Here we give the effective electron mass and band gap for 11 crystals that contain niobium. These are calculated values, obtained with LAK in VASP. Before these calculations, all structures were relaxed with a different method, PBE. Mean atomic masses were not computed in this study but derived from the formulas.

```
crystal     structure  electron mass (mₑ)  mean atomic mass (u)  band gap (eV)
NbTl6AsSe8      P-43m               0.452                   127            1.4
Na2TaNbS6          R3               0.550                    51            1.3
NaLiTaNbS6         R3               0.661                    50            1.3
Na2TaNbO6          R3               0.758                    42            3.3
ScNbO4           Cmmm               0.890                    34            2.6
NaLiTaNbO6         R3               1.290                    40            3.8
Sc2TaNbO8          C2               2.278                    41            3.9
Li2TaNbO6          C2               2.529                    38            4.3
Y2TaNbO8           C2               2.982                    48            4.2
Lu2TaNbO8          C2               3.070                    63            4.1
TaNbAl2O8         I-4               3.269                    38            3.6
```

The largest effective electron mass in the table, 3.269 mₑ, is found for TaNbAl2O8. At the other end, NbTl6AsSe8 has the smallest effective electron mass, 0.452 mₑ. There is a general trend for the band gap and the effective electron mass to rise together, although it does not hold for every crystal. Li2TaNbO6 goes against the trend when set beside TaNbAl2O8. Its band gap is larger, 4.3 eV against 3.6 eV, while its effective electron mass is smaller, 2.529 mₑ against 3.269 mₑ. Mean effective electron mass: 2.133 mₑ for the 8 crystals that contain oxygen, 0.554 mₑ for all others.

Some of the crystals considered here exist only on paper, and calculations like these do not show which of them can be made.